### Crystals of space group Pa-3 that contain selenium: lattice parameter a and minimum optical phonon frequency

The table below gives lattice parameter a and minimum optical phonon frequency for 9 crystals of space group Pa-3 that contain selenium, calculated with PET-OMAD-S using UPET 0.3.1. Unlike the other columns, the mean atomic mass does not come from the calculations but from the formula of each crystal.

```
crystal   a (Å)  mean atomic mass (u)  min. optical phonon at Γ (cm⁻¹)
RhSe2    5.9862                  87.0                            85.29
OsSe2    5.9345                 116.1                           111.59
FeSe2    5.6863                  71.3                           135.12
IrSe2    6.0028                 116.7                            79.84
PdSe2    6.1510                  88.1                            54.43
NiSe2    5.8294                  72.2                            96.04
CoSe2    5.7262                  72.3                           108.29
RuSe2    5.9138                  86.3                           131.41
CuSe2    6.0387                  73.8                            70.89
```

As a rule, the lattice parameter a is smaller where the minimum optical phonon frequency is higher. This is a tendency, not a strict law. OsSe2 and NiSe2 go against this tendency. OsSe2 has the higher minimum optical phonon frequency of the two (111.59 cm⁻¹ against 96.04 cm⁻¹), yet its lattice parameter a (5.9345 Å) is larger than that of NiSe2 (5.8294 Å). Compare RuSe2 with CoSe2 as well: RuSe2 has the higher minimum optical phonon frequency of the two, 131.41 cm⁻¹ against 108.29 cm⁻¹, and still its lattice parameter a, 5.9138 Å, is larger than the 5.7262 Å found for CoSe2. The minimum optical phonon frequency ranges from 54.43 cm⁻¹ for PdSe2 to 135.12 cm⁻¹ for FeSe2.